Each of the 9 crystals that contain oxygen in this table has its Young's modulus, transverse speed of sound and minimum direct gap from an N12 calculation run in VASP.

<table>
<tr><th>crystal</th><th>structure</th><th>Young's modulus (GPa)</th><th>transverse speed of sound (km/s)</th><th>minimum direct gap (eV)</th></tr>
<tr><td>Mg2ZnCdO4</td><td>R-3m</td><td>204.4</td><td>3.7</td><td>2.049</td></tr>
<tr><td>SrO</td><td>rock salt</td><td>146.5</td><td>3.4</td><td>3.470</td></tr>
<tr><td>MgSiO3</td><td>R3c</td><td>382.9</td><td>6.2</td><td>6.102</td></tr>
<tr><td>BaTiO3</td><td>cubic perovskite</td><td>283.6</td><td>4.3</td><td>1.851</td></tr>
<tr><td>MgTiO3</td><td>R3c</td><td>214.4</td><td>4.6</td><td>3.555</td></tr>
<tr><td>BaSiO3</td><td>cubic perovskite</td><td>333.4</td><td>4.5</td><td>2.106</td></tr>
<tr><td>SrO</td><td>P6_3/mmc</td><td>74.5</td><td>2.5</td><td>2.755</td></tr>
<tr><td>BaO</td><td>rock salt</td><td>95.6</td><td>2.5</td><td>2.154</td></tr>
<tr><td>SrO</td><td>zinc blende</td><td>44.8</td><td>2.0</td><td>3.452</td></tr>
</table>

- Of all the crystals listed, MgSiO3 has the largest minimum direct gap (6.102 eV) and BaTiO3 the smallest minimum direct gap (1.851 eV).
- Set against each other, the transverse speeds of sound and minimum direct gaps of these crystals scatter without a clear pattern.
- Those that contain barium, 3 in all, reach a mean minimum direct gap of 2.037 eV, while the remaining crystals average 3.564 eV.